Computed work function and mean nearest-neighbour distance of films with (111) faces

Listed are 15 films with (111) faces with their work function and mean nearest-neighbour distance, as calculated in VASP with PBE.

```
crystal        crystal structure                     film  work function (eV)  mean nearest-neighbour distance (Å)
Tl(111)                      bcc                    9.2 Å               3.330                                 3.31
In7Pb2(111)                    –  10 Å, Pb at the surface               3.598                                 3.15
LaSn3(111)            Cu3Au type                   11.1 Å               3.619                                 3.27
LaBi3(111)            Cu3Au type                   11.6 Å               3.844                                 3.37
AuBi2(111)              fluorite                   16.4 Å               4.066                                 3.06
Mo(111)                      bcc                    7.3 Å               4.085                                 2.59
NbZn3(111)                     –   9 Å, Zn at the surface               4.181                                 2.63
Cu2Ru3(111)                    –  11 Å, Cu at the surface               4.734                                 2.65
HfIr3(111)            Cu3Au type                    9.2 Å               4.803                                 2.74
Ni3As4P2(111)                  –   10 Å, P at the surface               5.007                                 2.49
CoPd(111)                      –   8 Å, Pd at the surface               5.028                                 2.46
Ni(111)                      fcc                   10.2 Å               5.029                                 2.47
MnPt3(111)            Cu3Au type                    4.5 Å               5.165                                 2.73
Ni3Pt(111)                     –   8 Å, Pt at the surface               5.172                                 2.54
Cu3Ir2(111)                    –  10 Å, Ir at the surface               5.777                                 2.56
```

A tendency showed between work function and mean nearest-neighbour distance: as one rose, the other mostly fell. Against this tendency, Cu3Ir2(111) had a larger work function than CoPd(111) (5.777 eV and 5.028 eV) but a larger mean nearest-neighbour distance (2.56 Å and 2.46 Å).